**Table of density of states near the Fermi level and defect formation energy, zirconium vacancies**

For 8 zirconium vacancies, the density of states near the Fermi level and defect formation energy were calculated with PBEsol using VASP 6.6.1. The results are collected in the following table.

| crystal | crystal structure | defect | DOS within 0.4 eV of the Fermi level (states/eV per atom) | defect formation energy (eV) |
|---|---|---|---|---|
| Zr3Hg | Pm-3n | Zr vacancy, cell of 31 atoms | 0.96 | 2.28 |
| Zr4O | Pm-3m | Zr vacancy (14-fold site), cell of 39 atoms | 0.84 | 0.84 |
| CaLi2ZrAs4 | P4mm | Zr vacancy, cell of 31 atoms | 0.44 | 5.07 |
| ZrWN2 | P-6m2 | Zr vacancy, cell of 31 atoms | 0.41 | 2.94 |
| ZrTi4N5 | R-3m | Zr vacancy, cell of 39 atoms | 0.37 | 2.89 |
| Zr2Al4C5 | R-3m | Zr vacancy, cell of 32 atoms | 0.35 | 8.78 |
| Zr2TiN3 | P-3m1 | Zr vacancy, cell of 23 atoms | 0.32 | 3.54 |
| Zr3TiC4 | Pm-3m | Zr vacancy, cell of 31 atoms | 0.26 | 9.32 |

Crystals with a higher density of states near the Fermi level tend to have a lower defect formation energy. Comparing the Zr vacancy in CaLi2ZrAs4 with the Zr vacancy in ZrTi4N5 gives a counterexample. The density of states near the Fermi level is higher for the Zr vacancy in CaLi2ZrAs4 (0.44 states/eV per atom against 0.37 states/eV per atom), while the defect formation energy is higher (5.07 eV against 2.89 eV).